The table lists the distance to the site's neighbours, change in volume per atom, substitution energy and density of states near the Fermi level of 10 tantalum-doped crystals, calculated with r2SCAN in the unnamed plane-wave code.

```
crystal	crystal structure	defect	mean distance to neighbours (Å)	change in volume (%)	substitution energy (eV)	DOS within 0.4 eV of the Fermi level (states/eV per atom)
ZrHfH4	Imma	Ta-doped, cell of 24 atoms	1.9749	-2.29	1.81	0.2
ScCu	CsCl type	Ta-doped, cell of 32 atoms	2.6547	-0.70	1.34	0.7
Zr6In2Co	P-62m	Ta-doped, cell of 27 atoms	3.1803	-1.09	0.96	1.0
HfTiSi4	Amm2	Ta-doped, cell of 54 atoms	2.7485	-0.59	0.86	0.3
TiVSiGe	Pmm2	Ta-doped, cell of 32 atoms	2.7981	0.51	0.61	0.6
Ba2Nb5O9	P4/mmm	Ta-doped, cell of 32 atoms	2.0848	-0.16	0.01	0.2
HfNbCN	R3m	Ta-doped, cell of 28 atoms	2.2210	-0.07	-0.05	0.3
NbSiC2	P3m1	Ta-doped, cell of 32 atoms	2.0594	-0.03	-0.17	0.2
VIr	P4/mmm	Ta-doped, cell of 32 atoms	2.7578	1.15	-0.24	1.0
ReO3	P6_322	Ta-doped, +1.5% biaxial strain in the (0001) plane, cell of 24 atoms	1.9751	1.49	-4.10	0.2
```

The highest substitution energy belongs to Ta-doped ZrHfH4, the lowest to Ta-doped ReO3. Change in volume per atom and substitution energy mostly move in opposite directions here. Ta-doped TiVSiGe runs against this: its change in volume per atom is larger than that of Ta-doped HfNbCN (0.51 % against -0.07 %), but its substitution energy is higher (0.61 eV against -0.05 eV).